## Point defects in crystals that contain zirconium: distance to the site's neighbours, change in volume per atom and density of states near the Fermi level

For 6 point defects in crystals that contain zirconium, the distance to the site's neighbours, change in volume per atom and density of states near the Fermi level were calculated with r2SCAN in the unnamed code and are given below.

| crystal | crystal structure | defect | mean distance to neighbours (Å) | change in volume (%) | DOS within 0.4 eV of the Fermi level (states/eV per atom) |
|---|---|---|---|---|---|
| Zr2Al4C5 | R-3m | B-doped, cell of 33 atoms | 2.0815 | 1.38 | 0.203 |
| Zr4HfN4 | I4/m | Ta-doped, cell of 36 atoms | 2.2263 | −0.76 | 0.370 |
| ZrHfN2 | P-6m2 | 5.56% C | 2.2752 | 0.45 | 0.244 |
| ZrN | rock salt | Ca-doped, cell of 54 atoms | 2.3619 | 0.48 | 0.293 |
| Zr3O | P6_322 | Cl-doped, cell of 24 atoms | 2.4739 | 3.29 | 0.642 |
| ZrHfV4 | F-43m | Na-doped, cell of 24 atoms | 3.2301 | 3.00 | 1.440 |

- Na-doped ZrHfV4 has the largest distance to the site's neighbours in the table (3.2301 Å), and B-doped Zr2Al4C5 has the smallest distance to the site's neighbours (2.0815 Å).
- Where the distance to the site's neighbours is larger, the density of states near the Fermi level is usually higher too.
- ZrHfN2 with 5.56% C has a larger distance to the site's neighbours than Ta-doped Zr4HfN4, 2.2752 Å against 2.2263 Å, but a lower density of states near the Fermi level, 0.244 states/eV per atom against 0.370 states/eV per atom. This runs against the trend.